Calculated defect formation energy and gap between filled and empty levels for point defects in crystals that contain silicon

Listed below are 14 point defects in crystals that contain silicon together with their defect formation energy and gap between filled and empty levels. All values were obtained from PBEsol calculations performed in SIESTA.

```
crystal       crystal structure                                                       defect  defect formation energy (eV)  gap between filled and empty levels (eV)
GeSiC2                      R3m                           C-on-Si antisite, cell of 28 atoms                         3.486                                      1.31
Si5Ge                      Imm2                                 Ge vacancy, cell of 29 atoms                         3.379                                      0.00
Si3Ge3Sn2                  P3m1           Si-on-Ge antisite (next to 4 Sn), cell of 32 atoms                         0.113                                      0.00
SiGe2SnO8                    C2                          Si-on-Ge antisite, cell of 24 atoms                        −3.513                                      2.94
Si3Ge3N8                     Cc             N-on-Si antisite (site 1 of 3), cell of 28 atoms                         8.120                                      0.18
SiGe3N4O2                    P1            Si-on-Ge antisite (site 1 of 3), cell of 30 atoms                        −2.826                                      3.13
Ge2SiN4                      Cc                            Ge interstitial, cell of 29 atoms                         7.860                                      0.57
HfSiO4                   I4_1/a                                 Si vacancy, cell of 23 atoms                        13.869                                      0.38
ZnSiN2                      R3m   Si-on-N antisite (next to 3 Si and 1 Zn), cell of 28 atoms                         4.779                                      0.00
Hf2SiGeO8                   I-4            Ge-on-Hf antisite (site 1 of 2), cell of 24 atoms                         8.135                                      1.99
SiGe                         Cm                   Si vacancy (site 4 of 4), cell of 31 atoms                         2.392                                      0.00
Li4Cd2SiGeO8                 Pm                   Li vacancy (site 1 of 2), cell of 31 atoms                         5.545                                      0.00
SiC                      P6_3mc             C-on-Si antisite (site 1 of 3), cell of 48 atoms                         3.003                                      1.38
Si3Ge4Sn3                   R3m  Ge-on-Sn antisite (next to 1 Ge and 3 Si), cell of 30 atoms                        −0.235                                      0.00
```

Separating the 5 crystals that contain oxygen from the others gives mean values of the gap between filled and empty levels of 1.69 eV and 0.38 eV, respectively. The values of the gap between filled and empty levels and of the defect formation energy appear unrelated across these crystals.

Defect energies are given for neutral defects, with atoms exchanged with the pure elements.